The densities of states near the Fermi level shown here for 10 crystals that contain sulfur were obtained by calculation, with LDA as the method and SIESTA 5.4.2 as the program. The geometry of each crystal comes from an earlier relaxation with PBE+D3(BJ). The mean atomic mass comes straight from the formula and is not an outcome of the calculations.

```
crystal	structure	mean atomic mass (u)	DOS within 0.2 eV of the Fermi level (states/eV per atom)
TiS2	CdI2 type	37.3	0.2
NbCoS4	P-6m2	46.7	0.8
NbSeS	P6_3mc	68.0	0.9
ReMoS4	P-6m2	68.4	0.6
ReSnS4	P-6m2	72.2	0.4
NbSnSe2S2	P3m1	72.3	0.5
Ta2PdSe3S3	Cm	89.0	0.1
SnTeS	P2_1/m	92.8	0.2
Pd2Te2SeS	P3m1	96.5	0.4
ReSeS	P-6m2	99.1	0.8
```

We see no systematic link between the mean atomic mass and the density of states near the Fermi level among these crystals. These results say nothing about whether every crystal here can be made, and some of them exist only on paper.